# Calculated band gaps of crystals of three elements

Using the unnamed code with PBE0+D3(BJ), we computed band gaps for 8 crystals of three elements. The values follow. Prior to these runs, each structure was relaxed with PBE. The mean atomic mass is taken from the formula rather than computed.

| crystal | structure | band gap (eV) | mean atomic mass (u) |
|---|---|---|---|
| LiInSe2 | I-42d | 3.10 | 69.9 |
| BaSnO3 | cubic perovskite | 2.79 | 60.8 |
| ZnHgO2 | P3m1 | 1.02 | 74.5 |
| SiGeO4 | P2_1/c | 5.37 | 27.5 |
| InCuSe2 | I-42d | 1.24 | 84.1 |
| ZnSnO3 | C2/m | 3.96 | 46.4 |
| SrZrO3 | cubic perovskite | 5.57 | 45.4 |
| BaZrO3 | cubic perovskite | 5.40 | 55.3 |

With 5.57 eV, SrZrO3 tops the table in band gap. At the bottom is ZnHgO2, with 1.02 eV. A larger band gap mostly goes with a lower mean atomic mass.

An exception: LiInSe2 has the larger band gap (3.10 eV against 2.79 eV for BaSnO3) but a higher mean atomic mass (69.9 u against 60.8 u). Similar band gap, different mean atomic mass: SiGeO4 has 5.37 eV and 27.5 u, BaZrO3 has 5.40 eV and 55.3 u.